**Computed lattice parameter b, formation energy and lattice parameter a of crystals of space group Pm that contain nitrogen**

For 7 crystals of space group Pm that contain nitrogen, I calculated the lattice parameter b, formation energy and lattice parameter a with WC, using SIESTA. The values are collected below.

| crystal | b (Å) | formation energy (eV/atom) | a (Å) |
|---|---|---|---|
| ZnAl6SiN8 | 3.097 | -1.5050 | 5.426 |
| ZnGa6SiN8 | 3.153 | -0.8138 | 5.529 |
| ZrHfCN | 3.256 | -1.6282 | 5.646 |
| Ge3Sn3N8 | 3.262 | 0.0274 | 8.303 |
| Hf3Ge3N8 | 3.287 | -0.9534 | 8.047 |
| ZnIn6SiN8 | 3.407 | -0.2806 | 6.196 |
| Y6ZnSiN8 | 3.698 | -1.6147 | 7.131 |

There is a general tendency for the lattice parameter a to be larger in crystals whose lattice parameter b is larger, with some departures. An exception is ZnIn6SiN8: its lattice parameter b (3.407 Å) is larger than that of Ge3Sn3N8 (3.262 Å), yet its lattice parameter a (6.196 Å) is smaller than that of Ge3Sn3N8 (8.303 Å).